Crystals of space group C2: Poisson's ratio and density

UPET calculations with PET-OMat-S provided the Poisson's ratio and density of the 17 crystals of space group C2 in the table.

| crystal | Poisson's ratio | density (g/cm³) |
|---|---|---|
| Al3GaOs2 | 0.268 | 10.30 |
| TaNbC2 | 0.289 | 10.03 |
| Ti4AlSi4Ge3 | 0.215 | 5.01 |
| Si3Ge2SnN8 | 0.277 | 4.84 |
| In2CuAuSn6 | 0.372 | 7.88 |
| Zn2Ge2As3P | 0.233 | 4.86 |
| Zr2Ti2Si5Ge3 | 0.213 | 5.43 |
| Ti3GeO8 | 0.402 | 1.99 |
| Ta3Si4Ge2 | 0.222 | 9.67 |
| Mg2Cd2Te3Se | 0.341 | 4.56 |
| SiSn3S8 | 0.171 | 3.16 |
| ZnHg2Te3 | 0.233 | 7.40 |
| CsRb3Ga4S8 | 0.298 | 3.08 |
| CdHg5S6 | 0.231 | 6.91 |
| Co4Ag | 0.367 | 9.16 |
| Ga4Co6GeSn3 | 0.327 | 8.43 |
| Al2GaIn5Te8 | 0.243 | 5.48 |

The highest and lowest values of the density are those of Al3GaOs2 (10.30 g/cm³) and Ti3GeO8 (1.99 g/cm³). The values show no systematic dependence of the Poisson's ratio on the density.